## Calculated surface energy and net spin moment per atom of films that contain nickel

For each of 15 films that contain nickel, the workflow calculated the surface energy and net spin moment per atom with PBE, using GPAW 26.7.0. The results are collected in the following table.

```
crystal        crystal structure    film  surface energy (J/m²)  net moment per atom (μB)
MnNi2Ge2(001)               Cmcm   9.9 Å                    0.8                       0.6
NiAu2Pd(110)              P4/mmm   6.2 Å                    1.2                       0.2
CoNiSi2(110)                Pmm2   6.6 Å                    1.2                       0.0
MnNiGe(11-20)           P6_3/mmc   6.1 Å                    1.4                       1.1
CoNiSi(110)         half-Heusler   3.8 Å                    1.6                       0.4
MnNiP(010)                  Pnma   3.4 Å                    1.6                       1.1
NiPd(110)                 P4/mmm   7.7 Å                    1.7                       0.6
MnNi(110)              CsCl type   8.3 Å                    1.7                       2.2
Ni3Pd2(001)                 C2/m  16.4 Å                    1.8                       0.6
NiPt(10-10)                 R-3m   5.5 Å                    1.9                       0.6
MnFeNi2(110)                Pmmm   6.3 Å                    1.9                       2.0
Fe4Ni3(110)                 C2/m  11.8 Å                    2.1                       1.8
FeNi(101)                 P4/mmm   8.2 Å                    2.1                       1.7
Fe3CoNi2(010)               C2/m   3.6 Å                    2.4                       2.0
Fe2CoNi(110)              P4/mmm   5.4 Å                    2.4                       2.0
```

If the crystals that contain iron are taken separately, their 5 values of surface energy average 2.2 J/m², whereas the others average 1.5 J/m². In general, a larger net spin moment per atom goes along with a higher surface energy in these crystals, with some exceptions. The comparison between MnNi(110) and FeNi(101) departs from this pattern, since MnNi(110) has the larger net spin moment per atom, 2.2 μB against 1.7 μB, while its surface energy is lower, 1.7 J/m² against 2.1 J/m².